With PBE in VASP, the formation energy, longitudinal speed of sound, Poisson's ratio and Debye temperature were calculated for 16 crystals of space group Imm2. The table collects the results.

<table>
<tr><th>crystal</th><th>formation energy (eV/atom)</th><th>longitudinal speed of sound (km/s)</th><th>Poisson's ratio</th><th>elastic Debye temperature (K)</th></tr>
<tr><td>Cd2HgTe3</td><td>-0.3578</td><td>2.9</td><td>0.336</td><td>145.3</td></tr>
<tr><td>Cs3Rb2Ca2As3</td><td>-0.5281</td><td>2.9</td><td>0.261</td><td>159.5</td></tr>
<tr><td>Cu3I2Br</td><td>-0.2708</td><td>3.3</td><td>0.341</td><td>180.0</td></tr>
<tr><td>Zn4HgTe5</td><td>-0.3958</td><td>3.4</td><td>0.293</td><td>195.2</td></tr>
<tr><td>Al2In3Sb3As2</td><td>-0.1783</td><td>4.0</td><td>0.271</td><td>237.5</td></tr>
<tr><td>AlGa4Sb5</td><td>-0.1609</td><td>4.1</td><td>0.239</td><td>253.3</td></tr>
<tr><td>SiSn</td><td>0.1616</td><td>4.6</td><td>0.263</td><td>281.5</td></tr>
<tr><td>Ga2InAs2P</td><td>-0.3165</td><td>4.7</td><td>0.246</td><td>312.6</td></tr>
<tr><td>Ga2InAsP2</td><td>-0.3164</td><td>5.1</td><td>0.245</td><td>339.0</td></tr>
<tr><td>Ga2InP3</td><td>-0.3454</td><td>5.5</td><td>0.245</td><td>371.0</td></tr>
<tr><td>TaNbTeC</td><td>0.0026</td><td>5.1</td><td>0.251</td><td>381.1</td></tr>
<tr><td>Ga3AsP2</td><td>-0.3919</td><td>5.5</td><td>0.227</td><td>387.6</td></tr>
<tr><td>Mg6SiGeSn</td><td>-0.1938</td><td>5.8</td><td>0.186</td><td>417.9</td></tr>
<tr><td>Al2GaAsP2</td><td>-0.5172</td><td>6.4</td><td>0.249</td><td>438.2</td></tr>
<tr><td>TiMoP2</td><td>-0.9305</td><td>7.4</td><td>0.254</td><td>573.2</td></tr>
<tr><td>Al3PN2</td><td>-0.9517</td><td>9.2</td><td>0.255</td><td>738.1</td></tr>
</table>

Of all entries, Al3PN2 has the highest Debye temperature (738.1 K) and Cd2HgTe3 the lowest (145.3 K). Crystals with a higher Debye temperature mostly have a higher longitudinal speed of sound as well, though the rule does not hold for every pair.

Against this tendency, TaNbTeC has a higher Debye temperature than Ga2InP3 (381.1 K against 371.0 K) but a lower longitudinal speed of sound (5.1 km/s against 5.5 km/s). For the crystals that contain phosphorus, 7 in number, the mean Debye temperature is 451.4 K. The rest come to 250.1 K.